# Table: transverse speed of sound, mean nearest-neighbour distance and Poisson's ratio for crystals that contain silicon

Each row of the table is one of 14 crystals that contain silicon. The transverse speed of sound, mean nearest-neighbour distance and Poisson's ratio are given for each. The calculations used PBEsol and were run in Quantum ESPRESSO.

| crystal | transverse speed of sound (km/s) | mean nearest-neighbour distance (Å) | Poisson's ratio |
|---|---|---|---|
| Li4Al4SiGe3 (P-43m) | 4.1 | 2.561 | 0.173 |
| CaAlSiH (P3m1) | 4.2 | 2.088 | 0.207 |
| BaSiO3 (cubic perovskite) | 4.6 | 2.051 | 0.224 |
| Si7Ge (P-4m2) | 4.7 | 2.359 | 0.227 |
| WSi3C4 (P3m1) | 4.9 | 1.901 | 0.237 |
| LaCu2Si2 (Fmmm) | 3.4 | 2.547 | 0.240 |
| AlIn2Si3C3N3 (P31m) | 4.8 | 1.880 | 0.246 |
| SiSn2 (I4_1/amd) | 2.4 | 2.771 | 0.269 |
| CaSi2 (I4_1/amd) | 3.6 | 2.546 | 0.275 |
| Si2GeSn (Fmm2) | 2.8 | 2.444 | 0.285 |
| MgSiAs2 (I-42d) | 2.7 | 2.425 | 0.312 |
| HfSiC2 (P6_3mc) | 2.8 | 1.944 | 0.351 |
| Cu2SiO3 (Cmc2_1) | 2.1 | 1.710 | 0.365 |
| PdSiGe (I-4m2) | 1.2 | 2.596 | 0.456 |

The Poisson's ratio and the transverse speed of sound tend to move in opposite directions in this table. A crystal with a higher Poisson's ratio will most often have a lower transverse speed of sound. A few may break the pattern. The trend does not hold for every pair. Compare WSi3C4 with Li4Al4SiGe3. The Poisson's ratio of WSi3C4 is 0.237, that of Li4Al4SiGe3 is 0.173. But the transverse speed of sound of WSi3C4 is higher, at 4.9 km/s against 4.1 km/s.